**Table of formation energy and effective hole mass for crystals of space group I4/m**

This table gives calculated formation energy and effective hole mass for 14 crystals of space group I4/m. The calculations used PBEsol and were run in VASP.

```
crystal    formation energy (eV/atom)  hole mass (mₑ)
Ba4CaO5                         −2.68            0.92
ZrSnPb2O6                       −2.05            0.83
HfSnO3                          −2.58            1.05
Ca2TaBiO6                       −2.54            0.47
Ca5TeSe4                        −1.95            0.37
PbTiO3                          −2.40            1.15
ZnGa2GeO6                       −1.28            0.83
ZrHfPb2O6                       −2.61            0.73
Ca2NbBiO6                       −2.48            0.44
ZnAl2GeO6                       −1.64            1.46
Ba2CaWS6                        −1.44            0.37
Mg5TeSe4                        −1.16            0.34
Sr2NbBiO6                       −2.56            0.43
Ba2NbBiO6                       −2.60            0.39
```

- A trend linking the formation energy to the effective hole mass cannot be discerned among these values.
- Separating the 11 crystals that contain oxygen from the rest gives mean effective hole mass values of 0.79 mₑ and 0.36 mₑ respectively.
- With almost equal formation energy values of −2.58 eV/atom and −2.60 eV/atom, HfSnO3 and Ba2NbBiO6 nevertheless show distinctly different effective hole mass values, 1.05 mₑ and 0.39 mₑ.